In the table that follows, 8 point defects in crystals that contain nitrogen are listed together with their distance to the site's neighbours, change in volume per atom and density of states near the Fermi level. These values were not measured but calculated, with r2SCAN in VASP 6.6.1.

| crystal | crystal structure | defect | mean distance to neighbours (Å) | change in volume (%) | DOS within 0.4 eV of the Fermi level (states/eV per atom) |
|---|---|---|---|---|---|
| TaNb3N4 | Imm2 | 8.33% Bi | 2.4206 | 2.44 | 0.134 |
| Hf4C3N | Pm-3m | 6.25% Y | 2.3887 | 1.54 | 0.165 |
| Zr3CN2 | I4/mmm | 10% O | 2.3978 | 0.10 | 0.243 |
| ZrN | rock salt | 12.5% Li | 2.3150 | -1.73 | 0.254 |
| Hf4NbN5 | R-3m | 8.33% Ta | 2.2768 | -0.45 | 0.281 |
| Ti5CN4 | R-3m | 20% Zr | 2.2427 | 5.41 | 0.362 |
| Zr2N | rutile | 12.5% O | 2.2889 | -0.15 | 0.453 |
| KN3 | I4/mcm | 4.17% O | 2.2491 | 3.17 | 1.423 |

As a tendency, the density of states near the Fermi level decreased across the table as the distance to the site's neighbours increased. One exception was Zr3CN2 with 10% O: its distance to the site's neighbours was larger than that of Hf4C3N with 6.25% Y (2.3978 Å against 2.3887 Å), yet its density of states near the Fermi level, 0.243 states/eV per atom, was higher than the 0.165 states/eV per atom of Hf4C3N with 6.25% Y. The crystals Ti5CN4 with 20% Zr and KN3 with 4.17% O had nearly the same distance to the site's neighbours, 2.2427 Å and 2.2491 Å, but clearly different values of the density of states near the Fermi level: 0.362 states/eV per atom and 1.423 states/eV per atom.